# Maximum zone-centre phonon frequency without LO shift and lattice parameter a across crystals of space group I-42d

I calculated the maximum zone-centre phonon frequency without LO shift and lattice parameter a for 7 crystals of space group I-42d with PBE, using Quantum ESPRESSO, and put the results in the table below.

| crystal | max. phonon at Γ, no LO shift (cm⁻¹) | a (Å) |
|---|---|---|
| MgSiP2 | 465 | 5.7489 |
| SiO2 | 1095 | 5.0262 |
| LiPN2 | 1017 | 4.5599 |
| MgSiAs2 | 377 | 5.9708 |
| GeS2 | 382 | 5.7956 |
| MgSiN2 | 852 | 4.6280 |
| SiS2 | 526 | 5.6500 |

The highest maximum zone-centre phonon frequency without LO shift here belongs to SiO2, at 1095 cm⁻¹. The lowest maximum zone-centre phonon frequency without LO shift belongs to MgSiAs2, at 377 cm⁻¹. Crystals with a larger lattice parameter a mostly have a lower maximum zone-centre phonon frequency without LO shift, though not in every case. SiO2 and LiPN2 go against it. The lattice parameter a of SiO2 is larger than that of LiPN2 (5.0262 Å and 4.5599 Å), but the maximum zone-centre phonon frequency without LO shift of SiO2 is higher: 1095 cm⁻¹ compared with 1017 cm⁻¹. The series MgSiN2 852 cm⁻¹, MgSiP2 465 cm⁻¹, MgSiAs2 377 cm⁻¹ swaps one element for the next one down its group, and each swap lowers the maximum zone-centre phonon frequency without LO shift.